Elastic constant C33, shear modulus and transverse speed of sound for a set of crystals that contain tin

The table lists 14 crystals that contain tin together with their elastic constant C33, shear modulus and transverse speed of sound, calculated with r2SCAN in VASP 6.6.1.

| crystal | structure | C33 (GPa) | shear modulus (GPa) | transverse speed of sound (km/s) |
|---|---|---|---|---|
| Sn2Te3Se | R-3m | 50.37 | 12 | 1.398 |
| SnS2 | I-42d | 30.43 | 8 | 1.537 |
| Sn2SbCl | P-6m2 | 50.17 | 13 | 1.539 |
| Sn2SbBr | P-6m2 | 62.16 | 15 | 1.605 |
| KSn2AsBr2 | P-6m2 | 60.99 | 12 | 1.652 |
| SnO | rock salt | 130.25 | 25 | 1.904 |
| SnPb2Se3 | P-3m1 | 77.29 | 30 | 2.025 |
| Sn2SeS3 | R-3m | 94.98 | 28 | 2.458 |
| SiSn3 | P-4m2 | 83.23 | 32 | 2.477 |
| NiPd2Sn | P4/mmm | 250.31 | 69 | 2.523 |
| BaSnO3 | R-3 | 127.53 | 40 | 2.535 |
| SiSn | wurtzite | 145.48 | 42 | 3.076 |
| Si7Sn | P-4m2 | 150.25 | 60 | 4.472 |
| Si13Sn | R3 | 195.43 | 65 | 4.859 |

The shear modulus and the elastic constant C33 tend to rise together across the table. Of SiSn3 and SnO, it is SiSn3 that has the higher shear modulus (32 GPa, against 25 GPa for SnO). Its elastic constant C33, however, is lower: 83.23 GPa against 130.25 GPa.